## Table of density and volume per atom for crystals of space group Amm2

The following table holds calculated values. It gives the density and volume per atom for 12 crystals of space group Amm2. The calculations used PBE in VASP. The mean atomic mass is fixed by the composition. It was not calculated.

| crystal | density (g/cm³) | volume per atom (Å³) | mean atomic mass (u) |
|---|---|---|---|
| LiH5 | 0.63 | 5.2 | 2.00 |
| LiF | 2.19 | 9.8 | 12.97 |
| Mg6TiW | 3.93 | 19.9 | 47.19 |
| Al3BAs4 | 3.85 | 21.1 | 48.93 |
| BeSn2S3 | 4.21 | 22.5 | 57.10 |
| Zr11Al6Si6 | 4.89 | 19.7 | 57.99 |
| Al3InAs4 | 4.12 | 24.9 | 61.93 |
| Ga3BAs4 | 5.11 | 21.1 | 64.96 |
| Ta2NbO4 | 7.68 | 16.0 | 74.11 |
| In2S | 4.21 | 34.4 | 87.23 |
| LuSc | 6.77 | 27.0 | 109.96 |
| AgSn2SeI3 | 5.22 | 36.6 | 114.99 |

No crystal in the table has a volume per atom above that of AgSn2SeI3, which is 36.6 Å³. None has a volume per atom below that of LiH5, which is 5.2 Å³. Where the volume per atom is larger, the mean atomic mass is usually higher too.

Compare BeSn2S3 with Ta2NbO4. The volume per atom is larger for BeSn2S3 (22.5 Å³ against 16.0 Å³). The mean atomic mass is lower for BeSn2S3 (57.10 u against 74.11 u). This runs against the tendency. The tendency also fails for Al3BAs4 and Zr11Al6Si6. Here Al3BAs4 has a larger volume per atom (21.1 Å³ versus 19.7 Å³). Its mean atomic mass, however, is lower (48.93 u versus 57.99 u).